### Computed volumes per atom for crystals of space group P4/nbm

For 10 crystals of space group P4/nbm, the volumes per atom were calculated in GPAW with PBEsol, and the table collects the results. The mean atomic mass came from the formula, not from the calculations.

```
crystal    mean atomic mass (u)  volume per atom (Å³)
ZrTiO4                       34                10.373
GaInSe2                      86                24.293
BaRu2PbO6                    64                12.352
Ga4In                        79                20.307
LaAl2BiO6                    50                10.802
PtGe4                        97                17.581
Ta4BC                       124                13.040
ZrGeO4                       38                10.257
ZnGa4                        69                17.846
PtPb4                       205                26.512
```

As a tendency, crystals with a larger volume per atom also showed a higher mean atomic mass. Ga4In and Ta4BC went against this. Ga4In had the larger volume per atom, 20.307 Å³ against 13.040 Å³, but its mean atomic mass, 79 u, was lower than the 124 u of Ta4BC. The mean volume per atom was 10.946 Å³ for the 4 crystals that contain oxygen, against 19.930 Å³ for the rest.